For 19 crystals of space group P4/mmm that contain oxygen, the mean nearest-neighbour distance and Young's modulus listed here come from calculations with PBEsol, carried out in Quantum ESPRESSO 7.5.

```
crystal,mean nearest-neighbour distance (Å),Young's modulus (GPa)
LiTiO2,1.9713,332.4
SrTiAl2O6,1.9610,314.5
Ba2TaAlO6,2.1296,286.8
Na2TaNbO6,2.1305,284.7
TaAlPb2O6,2.0822,276.6
Sr2ZrTiO6,2.1405,260.0
LiNiO2,1.8957,256.9
BaHf2PbO6,2.2333,248.8
Ca2ZrTiO6,2.1189,244.9
Sr2ScTaO6,2.1259,237.4
Mg2ZrTiO6,2.1014,206.3
NaLaZr2O6,2.2072,201.6
CaCuO2,2.0518,183.1
SrMgO2,2.3899,181.2
SrAuO2,2.2484,128.3
Sr2SO,2.8132,104.5
Ba2SeO,3.0788,70.6
RbK2AuO,2.8344,30.0
Rb2KAuO,2.8813,28.0
```

There is a general trend linking the two properties. Crystals whose mean nearest-neighbour distance is larger mostly have a Young's modulus that is lower. The trend does not always hold. Sr2ZrTiO6 has a larger mean nearest-neighbour distance than CaCuO2 (2.1405 Å against 2.0518 Å), yet its Young's modulus is higher: 260.0 GPa compared with 183.1 GPa. Among the 3 entries that contain gold, the mean Young's modulus is 62.1 GPa, while for the others it is 230.6 GPa. The Young's modulus spans a range from 28.0 GPa for Rb2KAuO up to 332.4 GPa for LiTiO2. Going down the group for one element while the rest stays fixed pushes the Young's modulus upwards without interruption: Mg2ZrTiO6 206.3 GPa, Ca2ZrTiO6 244.9 GPa, Sr2ZrTiO6 260.0 GPa.